The table lists the mean nearest-neighbour distance and band gap of 9 crystals that contain potassium, calculated with PBE in VASP 6.6.1. The mean atomic mass in the table is determined by the composition alone and is not an output of the calculations.

| crystal | mean nearest-neighbour distance (Å) | mean atomic mass (u) | band gap (eV) |
|---|---|---|---|
| KLaZr2O6 (I-42m) | 2.2157 | 45.6 | 3.65 |
| K4Ag2AsP (Amm2) | 2.9455 | 59.8 | 1.18 |
| KAu4GeSn (Ima2) | 2.8189 | 145.5 | 0.00 |
| KAg2AsO4 (I-42m) | 2.0511 | 49.2 | 0.18 |
| K3ScV2O8 (P-3m1) | 1.9693 | 28.0 | 3.03 |
| K2SnF6 (P-3m1) | 2.1919 | 34.5 | 5.12 |
| KCl (P6_3/mmc) | 3.1146 | 37.3 | 4.71 |
| KHfAsCl2 (P-6m2) | 2.6793 | 72.7 | 0.69 |
| KPd2As2 (P4/mmm) | 2.7409 | 80.4 | 0.00 |

Crystals with a larger band gap tend to have a lower mean atomic mass, although not without exception. One deviation concerns KCl and K3ScV2O8: with 4.71 eV against 3.03 eV, KCl has the larger band gap, yet its mean atomic mass, 37.3 u, is higher than the 28.0 u of K3ScV2O8.